# Calculated density of states near the Fermi level, work function and mean nearest-neighbour distance for films with (010) faces that contain oxygen

This table lists the density of states near the Fermi level, work function and mean nearest-neighbour distance of 8 films with (010) faces that contain oxygen. We calculate all values with PBE in VASP.

| crystal | crystal structure | film | DOS within 0.2 eV of the Fermi level (states/eV per atom) | work function (eV) | mean nearest-neighbour distance (Å) |
|---|---|---|---|---|---|
| IrWO4(010) | Cmmm | 6.8 Å | 0.873 | 5.6 | 1.9813 |
| Nb3W3Se2O10(010) | – | 11 Å, Se at the surface | 0.696 | 4.5 | 2.0578 |
| Hf3W3Se2O10(010) | – | 10 Å, Se at the surface | 0.649 | 4.1 | 2.0737 |
| Ta3WO8(010) | Cmmm | 10.6 Å | 0.537 | 4.3 | 1.9867 |
| VWO4(010) | Cmmm | 6.9 Å | 0.519 | 5.2 | 1.9369 |
| TaWO4(010) | Cmmm | 3.6 Å | 0.478 | 5.1 | 1.9835 |
| Sr2CuO3(010) | Immm | 6.0 Å | 0.374 | 3.5 | 2.1368 |
| TaPO(010) | P2_1/c | 11.4 Å | 0.301 | 4.6 | 2.0760 |

IrWO4(010) has the largest work function in the table, at 5.6 eV, and Sr2CuO3(010) has the smallest, at 3.5 eV. The mean nearest-neighbour distance and the work function tend to move in opposite directions: a larger mean nearest-neighbour distance usually comes with a smaller work function.

TaPO(010) and Ta3WO8(010) run against this tendency: TaPO(010) has the larger mean nearest-neighbour distance (2.0760 Å against 1.9867 Å), yet its work function is larger (4.6 eV against 4.3 eV). The mean nearest-neighbour distance hardly separates IrWO4(010) (1.9813 Å) from Ta3WO8(010) (1.9867 Å), yet their work functions differ clearly, at 5.6 eV and 4.3 eV.